# Fermi velocity and density of states near the Fermi level across a set of crystals that contain zinc

Calculations with rSCAN in GPAW 26.7.0 provide the Fermi velocity and density of states near the Fermi level of the 12 crystals that contain zinc gathered in the table below. Before these calculations were made, the structures had been relaxed with a different method, PBEsol. Of the quantities in the table, only the mean atomic mass is not a calculated result, being given by the formula of each crystal.

```
crystal,structure,mean Fermi velocity (×10⁵ m/s),DOS within 0.2 eV of the Fermi level (states/eV per atom),mean atomic mass (u)
ZnSnTe2,R-3m,7.6,0.29,109.8
HfZnCu2,Heusler,6.5,0.30,92.7
LaZnGa,P-6m2,3.5,0.84,91.3
ZnCd,WC type,13.2,0.24,88.9
ZnAg,P4/mmm,15.0,0.23,86.6
ZnAg,CsCl type,14.7,0.23,86.6
ZrZn2In,P4/mmm,6.5,0.32,84.2
ZrZn2Ga,P4/mmm,6.8,0.29,72.9
ZrZnCu2,Heusler,5.9,0.31,70.9
ZrZn2Al,P4/mmm,6.6,0.30,62.2
TiZnCu2,Heusler,4.7,0.39,60.1
Li3Zn,I4/mmm,8.8,0.36,21.5
```

- A tendency can be seen between the two properties, in that a higher density of states near the Fermi level usually comes with a lower Fermi velocity.
- A departure from this tendency is seen for Li3Zn and HfZnCu2. Of the two, Li3Zn has the higher density of states near the Fermi level, 0.36 states/eV per atom compared with 0.30 states/eV per atom, whereas its Fermi velocity, 8.8 ×10⁵ m/s, is higher than the 6.5 ×10⁵ m/s of HfZnCu2.
- Where a single element is replaced by the next one down its group, the density of states near the Fermi level falls each time, as the series TiZnCu2 0.39 states/eV per atom, ZrZnCu2 0.31 states/eV per atom, HfZnCu2 0.30 states/eV per atom shows.